Below are 9 crystals that contain hafnium with their minimum direct gaps, calculated with HSE06@PBE using GPAW. The crystal structures were relaxed beforehand with r2SCAN. The mean atomic mass comes straight from the formula, not from the calculations.

| crystal | mean atomic mass (u) | minimum direct gap (eV) |
|---|---|---|
| HfSi3S8 (C2/m) | 43 | 1.24 |
| HfWSi2O8 (Imm2) | 46 | 1.58 |
| NaSrHfNbO6 (F-43m) | 48 | 4.42 |
| ZrHfGe2O6 (P4mm) | 51 | 3.21 |
| ZrHf2O6 (Immm) | 60 | 5.49 |
| ZrHfN2O (Cm) | 63 | 3.33 |
| SrHfO3 (I4/mcm) | 63 | 5.94 |
| ZrHfS4 (Cmmm) | 66 | 1.32 |
| Hf3N4 (I-43d) | 84 | 3.07 |

The largest minimum direct gap belongs to SrHfO3 (5.94 eV), the smallest minimum direct gap to HfSi3S8 (1.24 eV). The mean atomic mass does not follow the minimum direct gap in any clear way. The 6 crystals that contain oxygen have a mean minimum direct gap of 4.00 eV, the rest one of 1.88 eV.